Calculated mean nearest-neighbour distance, formation energy and density of states near the Fermi level of crystals of space group C2/m that contain silver

For 10 crystals of space group C2/m that contain silver, the mean nearest-neighbour distance, formation energy and density of states near the Fermi level are given in the following table. The values were obtained from calculations with PBEsol in VASP 6.6.1.

| crystal | mean nearest-neighbour distance (Å) | formation energy (eV/atom) | DOS within 0.2 eV of the Fermi level (states/eV per atom) |
|---|---|---|---|
| LiNiAgTe2 | 2.639 | -0.02 | 0.571 |
| AgAuPt2 | 2.783 | -0.02 | 0.490 |
| Hf4CuAg | 2.864 | -0.13 | 0.485 |
| Ag3BiTe4 | 2.837 | -0.06 | 0.385 |
| Al4Ag | 2.806 | -0.02 | 0.349 |
| AgAu3Pd2 | 2.816 | -0.07 | 0.341 |
| AlCo2AgO4 | 1.919 | -1.05 | 0.332 |
| Ag2Pd3Sn | 2.742 | -0.33 | 0.310 |
| AlCuAg | 2.584 | -0.07 | 0.272 |
| Al5Cu3Ag2 | 2.490 | -0.14 | 0.217 |

It can be seen that density of states near the Fermi level and formation energy mostly rise together: the crystals with a higher density of states near the Fermi level usually have a higher formation energy. Not all crystals follow the trend, as Hf4CuAg and Al4Ag show. The density of states near the Fermi level is higher for Hf4CuAg (0.485 states/eV per atom versus 0.349 states/eV per atom), but the formation energy of Hf4CuAg, -0.13 eV/atom, is lower than that of Al4Ag, -0.02 eV/atom. A further exception is found for AlCo2AgO4 and AlCuAg. The higher density of states near the Fermi level is held by AlCo2AgO4 (0.332 states/eV per atom against 0.272 states/eV per atom), yet its formation energy is lower: -1.05 eV/atom compared with -0.07 eV/atom for AlCuAg. For LiNiAgTe2, the density of states near the Fermi level is highest in the table, at 0.571 states/eV per atom. For Al5Cu3Ag2, it is lowest, at 0.217 states/eV per atom.